# Calculated band gap, mean nearest-neighbour distance and density for crystals of space group P6_3mc that contain tellurium

In this section we look at 10 crystals of space group P6_3mc that contain tellurium, whose band gap, mean nearest-neighbour distance and density were calculated with PBEsol in Quantum ESPRESSO 7.5 and are given in the table below. The column for the mean atomic mass requires no calculation, as it is given by the formula of each crystal.

```
crystal    band gap (eV)  mean nearest-neighbour distance (Å)  density (g/cm³)  mean atomic mass (u)
HgZnTe2            0.000                               2.6812              6.9                   130
Cd2TeS             0.000                               2.5991              5.4                    96
HgPbTe2            0.283                               2.8906              6.9                   166
HgCdTe2            0.000                               2.8183              6.8                   142
MgCd2Te3           1.058                               2.8028              5.1                   105
HgTe               0.000                               2.8246              7.8                   164
Cd4Te3Se           0.549                               2.7091              5.8                   114
Cd4TeSe3           0.476                               2.6622              5.7                   102
MgHgTe2            0.238                               2.7978              5.9                   120
MgZnCdTe3          0.957                               2.7125              5.1                    97
```

Among the crystals, 3 contain magnesium. Their band gap averages 0.751 eV, and that of the others averages 0.187 eV. In most cases, a crystal with a larger band gap has a lower density, though this should be read as a tendency rather than a strict rule. Looking closely, HgPbTe2 and Cd2TeS do not fit the pattern. The band gap is 0.283 eV for HgPbTe2 and 0.000 eV for Cd2TeS, while the density is 6.9 g/cm³ for HgPbTe2 and 5.4 g/cm³ for Cd2TeS, so the density of HgPbTe2 is higher.